## Crystals of space group I-43d that contain antimony: lattice parameters a

For 6 crystals of space group I-43d that contain antimony, the lattice parameters a were calculated with PBEsol in VASP 6.6.1 and collected in the table below. Unlike the other columns, the mean atomic mass came directly from the formula of each crystal.

```
crystal	a (Å)	mean atomic mass (u)
Ge3Sb4	8.688	100.70
La4Sb3	9.568	131.56
Y3Au3Sb4	9.797	134.47
La3Pt3Sb4	9.924	148.90
Si3Sb4O12	10.217	40.17
Ba4Sb3	10.326	130.66
```

The largest lattice parameter a in the table belonged to Ba4Sb3 (10.326 Å), the smallest to Ge3Sb4 (8.688 Å). The table showed no evident trend linking the mean atomic mass to the lattice parameter a.